### Elastic constant C44 and lattice parameter a of crystals of space group P6/mmm that contain silicon

The table lists elastic constant C44 and lattice parameter a for 9 crystals of space group P6/mmm that contain silicon. All values were calculated with PET-OMAD-S in UPET.

```
crystal	C44 (GPa)	a (Å)
BaLaSi4	51	4.1373
YSi2	47	4.0628
BaSi2	43	4.1216
SrSi2	40	4.1139
CaSi2	38	4.0700
LaMg3Si2	35	5.9023
BaLaAl2Si2	34	4.3422
LaAg3Si2	25	5.6728
LaZn3Si2	22	5.5274
```

A tendency is seen: as the elastic constant C44 rises, the lattice parameter a mostly falls. Compare BaLaSi4 (elastic constant C44 51 GPa, lattice parameter a 4.1373 Å) with CaSi2 (elastic constant C44 38 GPa, lattice parameter a 4.0700 Å). BaLaSi4 has the higher elastic constant C44, yet the larger lattice parameter a. One more exception concerns LaMg3Si2 and LaZn3Si2. The elastic constant C44 is higher for LaMg3Si2 (35 GPa) than for LaZn3Si2 (22 GPa), while the lattice parameter a of LaMg3Si2 (5.9023 Å) is larger than that of LaZn3Si2 (5.5274 Å). A mean lattice parameter a of 5.1164 Å is found for the 5 crystals that contain lanthanum, against 4.0921 Å for the rest.